Ionisation energy, mean nearest-neighbour distance and band gap of films that contain silicon

For 10 films that contain silicon, the ionisation energy, mean nearest-neighbour distance and band gap were calculated with r2SCAN+rVV10, using the unnamed code. The results are gathered in the table below.

```
crystal         crystal structure    film  ionisation energy (eV)  mean nearest-neighbour distance (Å)  band gap (eV)
SiGeO4(110)                I4_1md   8.6 Å                     8.9                               1.7587          3.847
Cs2SiF6(110)                Fm-3m   6.3 Å                     8.2                               1.9883          7.407
ZrSiO4(001)                I4_1/a  10.5 Å                     7.7                               1.7276          4.558
ThHfSi2O8(100)              I-4m2   3.4 Å                     7.3                               1.7142          4.198
SiGeN2O(010)                   Cm   9.0 Å                     6.8                               1.6818          2.446
MgSiO3(110)                  Cmcm  10.3 Å                     6.3                               1.7982          4.118
SiC2(11-20)                  P3m1   8.8 Å                     5.0                               1.6638          0.148
WSiC2(11-20)                 P3m1   4.6 Å                     4.9                               1.8723          0.318
Si3PbC4(11-20)               P3m1   6.5 Å                     4.6                               1.8019          0.529
Sr3SiO(100)                  Pnma   3.5 Å                     2.5                               2.5711          0.225
```

The band gap ranges from 0.148 eV for SiC2(11-20) to 7.407 eV for Cs2SiF6(110). Crystals with a larger band gap tend to have a higher ionisation energy as well.

An exception is ZrSiO4(001). Its band gap (4.558 eV) is larger than that of SiGeO4(110) (3.847 eV), while its ionisation energy (7.7 eV) is lower than that of SiGeO4(110) (8.9 eV). On average, the band gap is 0.332 eV for the 3 crystals that contain carbon and 3.828 eV for the rest.